**Computed Fermi velocity and volume per atom across crystals of the Cu3Au type**

The table lists the Fermi velocity and volume per atom of 9 crystals of the Cu3Au type. All values were calculated with rSCAN in VASP 6.6.1.

| crystal | mean Fermi velocity (×10⁵ m/s) | volume per atom (Å³) |
|---|---|---|
| AuSn3 | 9.5 | 24.45 |
| Ag3Sb | 11.1 | 19.21 |
| Ag3Au | 11.1 | 17.27 |
| LuPt3 | 4.2 | 16.73 |
| ScPt3 | 4.0 | 15.80 |
| TiPd3 | 2.7 | 14.76 |
| PtRu3 | 6.2 | 13.92 |
| InFe3 | 3.9 | 13.81 |
| Fe3Pt | 3.1 | 13.06 |

Of all entries, AuSn3 shows the largest volume per atom, 24.45 Å³. At the other end is Fe3Pt, with 13.06 Å³. A larger volume per atom usually goes with a higher Fermi velocity in this table. Not all pairs follow the trend. ScPt3 has a larger volume per atom than PtRu3 (15.80 Å³ vs. 13.92 Å³). Its Fermi velocity is lower, though: 4.0 ×10⁵ m/s vs. 6.2 ×10⁵ m/s. The same break in the trend appears for TiPd3 and InFe3. The volume per atom of TiPd3 (14.76 Å³) is larger than that of InFe3 (13.81 Å³). Even so, the Fermi velocity of TiPd3 (2.7 ×10⁵ m/s) is lower than that of InFe3 (3.9 ×10⁵ m/s). The 4 crystals that contain platinum have a mean volume per atom of 14.88 Å³. The rest average 17.90 Å³.